Lattice parameter c, Poisson's ratio and elastic constant C12 across a set of crystals of space group P4/mbm that contain silicon

We take 12 crystals of space group P4/mbm that contain silicon and compare their lattice parameter c, Poisson's ratio and elastic constant C12, calculated with PBEsol using the unnamed code.

```
crystal	c (Å)	Poisson's ratio	C12 (GPa)
Ti2IrSi2	3.8711	0.2363	152.53
Ti2RuSi2	3.7790	0.2580	151.99
Ti2WSi2	3.4170	0.2314	141.27
Ti2PtSi2	3.7938	0.2581	131.88
Ti2PdSi2	3.7532	0.2462	111.31
TiTa2Si2	3.4765	0.2277	103.15
TiNb2Si2	3.4688	0.2215	102.37
Ti2TaSi2	3.3647	0.2215	97.70
Zr2NbSi2	3.7024	0.2215	88.79
Hf2TaSi2	3.6591	0.2226	88.56
Zr2TaSi2	3.6967	0.2221	88.26
Zr2TiSi2	3.7125	0.2254	75.81
```

Sort by elastic constant C12 and the Poisson's ratio mostly climbs along, though a few crystals step out of line. TiNb2Si2 breaks this: its elastic constant C12 is higher than that of Zr2TiSi2, 102.37 GPa against 75.81 GPa, yet its Poisson's ratio is lower, 0.2215 against 0.2254. For the 9 crystals that contain titanium, the mean Poisson's ratio comes to 0.2362. The others average 0.2221. Here only one element changes, down a group, and the Poisson's ratio rises every time: Ti2TaSi2 0.2215, Zr2TaSi2 0.2221, Hf2TaSi2 0.2226.